## Films with (11-20) faces compared by mean nearest-neighbour distance, electron affinity and band gap

The table lists the mean nearest-neighbour distance, electron affinity and band gap of 12 films with (11-20) faces, calculated with PBE in VASP.

```
crystal           crystal structure                   film  mean nearest-neighbour distance (Å)  electron affinity (eV)  band gap (eV)
Zn2SeS(11-20)                  P3m1                  3.9 Å                               2.3042                    3.25          2.899
Y2O3(11-20)                   P-3m1                  7.3 Å                               2.1685                    1.65          2.719
AlBN2(11-20)                    R3m                  8.6 Å                               1.5984                    2.58          2.458
Cd2SeS(11-20)                  P3m1                  4.3 Å                               2.5174                    3.80          2.235
Cd2AsBr(11-20)                 P3m1                  4.5 Å                               2.5991                    3.69          1.822
AlGaInSb3(11-20)               P3m1                  4.5 Å                               2.6814                    3.78          1.149
HgCdTe2(11-20)                  R3m                  7.1 Å                               2.8219                    4.13          0.991
In5SbAsP3(11-20)                R3m                  8.7 Å                               2.6099                    4.03          0.944
Ga2PN(11-20)                      –  8 Å, N at the surface                               2.0406                    4.26          0.834
InBBiAs(11-20)                  R3m                  4.1 Å                               2.2510                    3.96          0.760
GaInN2(11-20)                   R3m                 10.2 Å                               1.9809                    4.65          0.624
B2SbP(11-20)                   P3m1                  6.9 Å                               1.9923                    4.28          0.506
```

- GaInN2(11-20) and Y2O3(11-20) mark the two ends of the range in electron affinity, with 4.65 eV and 1.65 eV.
- A larger band gap tends to come with a smaller electron affinity.
- The trend does not always hold. HgCdTe2(11-20) has a larger band gap than InBBiAs(11-20) (0.991 eV against 0.760 eV), yet its electron affinity is larger: 4.13 eV compared with 3.96 eV.